For 8 crystals of space group I4/mmm, the table gives the Drude plasma energy, product of resistivity and mean free path and volume per atom as calculated with PBEsol in VASP.

```
crystal   Drude plasma energy (eV)  resistivity × mean free path (×10⁻¹⁶ Ω m²)  volume per atom (Å³)
TiTa2C3                        6.7                                       8.581                 10.66
VSi2                           4.8                                      11.481                 12.52
Zr2HfC3                        3.0                                      33.460                 12.56
Cu3Au                          8.1                                       8.024                 12.84
YNi2P2                         4.2                                      15.158                 13.64
TiGa3                          4.6                                      14.274                 15.20
LaRu2P2                        4.5                                      13.430                 17.05
CaFe2Sb2                       3.4                                      14.919                 20.05
```

The product of resistivity and mean free path and the Drude plasma energy run in opposite directions, with a larger product of resistivity and mean free path generally going with a lower Drude plasma energy. The tendency does not hold for YNi2P2 and CaFe2Sb2. With a product of resistivity and mean free path of 15.158 ×10⁻¹⁶ Ω m², YNi2P2 exceeds CaFe2Sb2 (14.919 ×10⁻¹⁶ Ω m²) in this respect, but its Drude plasma energy of 4.2 eV is higher than that of CaFe2Sb2, which is 3.4 eV. The product of resistivity and mean free path ranges from 8.024 ×10⁻¹⁶ Ω m² for Cu3Au to 33.460 ×10⁻¹⁶ Ω m² for Zr2HfC3.